# Calculated mean nearest-neighbour distance, density and band gap of crystals that contain fluorine

We consider here 8 crystals that contain fluorine, whose mean nearest-neighbour distance, density and band gap were computed with PW91 in GPAW 26.7.0 and are listed in the table that follows. The mean atomic mass depends only on the formula and is therefore not a calculated quantity.

| crystal | structure | mean nearest-neighbour distance (Å) | density (g/cm³) | mean atomic mass (u) | band gap (eV) |
|---|---|---|---|---|---|
| K2PdF4 | I4/mmm | 2.2671 | 3.47 | 37.2 | 0.000 |
| BaAgF3 | cubic perovskite | 2.4746 | 5.26 | 60.4 | 0.250 |
| ZrNiF6 | Fm-3m | 2.0113 | 3.36 | 33.0 | 1.715 |
| SnClF | P4/nmm | 2.6837 | 4.78 | 57.7 | 2.463 |
| Na2HF | P4/mmm | 2.3639 | 2.06 | 16.5 | 3.622 |
| BaClF | P4/nmm | 2.8611 | 4.44 | 63.9 | 5.450 |
| ZrZnF6 | Fm-3m | 2.0172 | 3.37 | 33.8 | 6.426 |
| BaLiF3 | cubic perovskite | 2.1878 | 5.07 | 40.3 | 6.636 |

Of the crystals in the table, BaAgF3 has the highest density, at 5.26 g/cm³, and Na2HF the lowest, at 2.06 g/cm³. On the whole, crystals with a higher density also have a higher mean atomic mass, though the tendency is not without exceptions. The tendency does not hold for BaLiF3 and BaClF. Although the density of BaLiF3 is higher (5.07 g/cm³ as against 4.44 g/cm³), its mean atomic mass of 40.3 u is lower than the 63.9 u of BaClF. Although its atoms are heavier, BaClF is less dense than BaLiF3. This follows entirely from the volume per atom, which is 23.922 Å³ for BaClF but only 13.196 Å³ for BaLiF3. For the other crystals the mean density is 3.41 g/cm³, while for the 3 that contain barium it is 4.92 g/cm³.